## Status of the formation energy, band gap and volume per atom calculations for crystals of three elements

Below are the formation energy, band gap and volume per atom for 9 crystals of three elements. I obtained every value from PBE+D3(BJ) calculations run in CP2K 2026.2.

| crystal | structure | formation energy (eV/atom) | band gap (eV) | volume per atom (Å³) |
|---|---|---|---|---|
| In4Te3S3 | P2/m | -0.41 | 0.000 | 26.402 |
| Ag2HgBi | F-43m | 0.22 | 0.000 | 22.094 |
| Si4GeC3 | P-43m | 0.18 | 0.000 | 12.560 |
| Sn3Se4S2 | P-1 | -0.39 | 0.403 | 24.737 |
| AuBiBr4 | Cmmm | -0.59 | 0.442 | 32.631 |
| KInTe2 | I4/mcm | -0.73 | 0.861 | 33.481 |
| Zn4Te3Se | P-43m | -0.44 | 1.053 | 27.061 |
| Ca4PI5 | I4/mmm | -1.74 | 2.246 | 38.814 |
| Cs3GaCl6 | Fm-3m | -1.79 | 3.595 | 35.166 |

The volume per atom ranges from 12.560 Å³ for Si4GeC3 to 38.814 Å³ for Ca4PI5. On the whole, a lower formation energy is mostly found in the crystals whose volume per atom is larger. I note an exception in Ag2HgBi compared with Si4GeC3: its volume per atom is larger (22.094 Å³ versus 12.560 Å³), while its formation energy is higher (0.22 eV/atom versus 0.18 eV/atom).